In this example, VASP 6.6.1 and PBEsol were used to calculate the volume per atom, formation energy and density for 12 crystals of space group Pm, and the results are collected in the table below. Strictly speaking, the mean atomic mass is not a result of these calculations but a value that follows from the formula.

```
crystal       mean atomic mass (u)  volume per atom (Å³)  formation energy (eV/atom)  density (g/cm³)
ZrWC                          95.7                13.065                      0.0003            12.16
Co3PtSi3Ge                    66.1                12.582                     -0.5763             8.72
NbW2MoSi6Ge2                  72.5                13.989                     -0.4179             8.61
Co2Ni2SiGe3                   60.2                12.580                     -0.4097             7.94
Ni4SiGe3                      60.1                12.799                     -0.4226             7.80
Ti4Nb2C3N3                    37.9                10.017                     -1.2651             6.29
Ga3InAs2N2                    62.7                17.397                     -0.1382             5.99
ZrTi6PtSi8                    49.9                14.869                     -0.7664             5.57
Sc3In2As3N8                   43.8                14.753                     -0.4146             4.93
Al2Ga2As3N                    54.0                19.353                     -0.3306             4.64
Mg8Cd2TeSeS8                  44.1                24.277                     -1.1540             3.02
KLiH2O2                       13.3                12.475                     -1.4354             1.78
```

Among these crystals, ZrWC has the highest density (12.16 g/cm³). The lowest value, 1.78 g/cm³, is found for KLiH2O2. One trend stands out: when the mean atomic mass is higher, the density is in most cases higher too. Exceptions do occur, such as Al2Ga2As3N compared with Ti4Nb2C3N3. With 54.0 u against 37.9 u, Al2Ga2As3N has the higher mean atomic mass, but its density (4.64 g/cm³) is lower than that of Ti4Nb2C3N3 (6.29 g/cm³). Although the atoms of Al2Ga2As3N are heavier than those of Ti4Nb2C3N3, they take up more room (19.353 Å³ against 10.017 Å³ per atom). Density is mean atomic mass over volume per atom, and here the larger volume outweighs the larger mass, so Al2Ga2As3N is less dense. Another counterexample comes from Ga3InAs2N2 and Ni4SiGe3. If you look at the mean atomic mass, Ga3InAs2N2 has the higher value (62.7 u against 60.1 u). Now look at the density. Here Ga3InAs2N2 has 5.99 g/cm³ and Ni4SiGe3 has 7.80 g/cm³, so the density of Ga3InAs2N2 is lower than that of Ni4SiGe3. Since density is mean atomic mass divided by volume per atom, heavier atoms can be outweighed by a larger volume. That is what happens for Ga3InAs2N2: its volume per atom is 17.397 Å³, against 12.799 Å³ for Ni4SiGe3, so it ends up less dense despite its heavier atoms. Here is another way to group the data. Taking only the 4 crystals that contain germanium, the mean density is 8.27 g/cm³. All the others give 5.55 g/cm³.